## Calculated minimum direct gap, density, volume per atom and lattice parameter c of crystals of space group R-3m that contain oxygen

This table gives calculated values, not measured ones: the minimum direct gap, density, volume per atom and lattice parameter c of 9 crystals of space group R-3m that contain oxygen, obtained with revTPSS in VASP 6.6.1.

```
crystal     minimum direct gap (eV)  density (g/cm³)  volume per atom (Å³)   c (Å)
HfSiO4                         1.74              8.0                 9.332  15.489
LiCoO2                         1.39              5.1                 7.988  13.918
Tl2CdSe2O6                     3.11              6.8                17.113  19.554
HfGeO4                         2.14              8.7                10.029  17.746
ZrHfO4                         3.67              8.5                10.892  17.579
Rb2CdSe2O6                     4.15              4.6                17.540  19.941
Na2CdSe2O6                     4.08              4.2                14.904  17.949
Cs2CdSe2O6                     4.06              5.0                19.024  21.105
K2CdSe2O6                      4.22              4.1                16.561  19.192
```

The minimum direct gap ranges from 1.39 eV for LiCoO2 to 4.22 eV for K2CdSe2O6. Crystals with a larger minimum direct gap mostly have a larger volume per atom as well. Counter to this tendency, the volume per atom of K2CdSe2O6 (16.561 Å³) is smaller than that of Cs2CdSe2O6 (19.024 Å³), even though the minimum direct gap of K2CdSe2O6 is larger (4.22 eV vs 4.06 eV). Averaged over the 5 crystals that contain selenium, the minimum direct gap is 3.92 eV, compared with 2.23 eV for the rest. In the series Na2CdSe2O6 4.08 eV, K2CdSe2O6 4.22 eV, Rb2CdSe2O6 4.15 eV, Cs2CdSe2O6 4.06 eV, one element moves down its group, and the minimum direct gap rises at some steps and falls at others.